Films with (001) faces, calculated work function and density of states near the Fermi level

Below are work function and density of states near the Fermi level of 8 films with (001) faces, all computed with rev-vdW-DF2 in CP2K. All crystal structures had first been relaxed with r2SCAN.

```
crystal        crystal structure    film  work function (eV)  DOS within 0.2 eV of the Fermi level (states/eV per atom)
TiCu(001)                 P4/nmm   5.8 Å               3.830                                                      2.273
MgAl2Cu(001)                Cmcm  14.1 Å               4.413                                                      0.371
Pd4S(001)                P-42_1c  11.1 Å               4.703                                                      0.611
ScBN2(001)                  C2/m   4.9 Å               4.848                                                      0.146
ZrAg(001)                 P4/nmm  13.1 Å               4.055                                                      1.035
TiSi(001)                   Pnma   7.4 Å               4.300                                                      1.084
Ta3Si5Ge(001)                 C2  13.2 Å               4.707                                                      0.547
HfSi(001)                   Pnma  10.4 Å               4.282                                                      0.617
```

Of all entries, TiCu(001) has the highest density of states near the Fermi level (2.273 states/eV per atom) and ScBN2(001) the lowest (0.146 states/eV per atom). By and large, the crystals with the larger work function are those with the lower density of states near the Fermi level. Pd4S(001) and MgAl2Cu(001) break the pattern. The work function of Pd4S(001) is larger (4.703 eV against 4.413 eV), but its density of states near the Fermi level is higher (0.611 states/eV per atom against 0.371 states/eV per atom).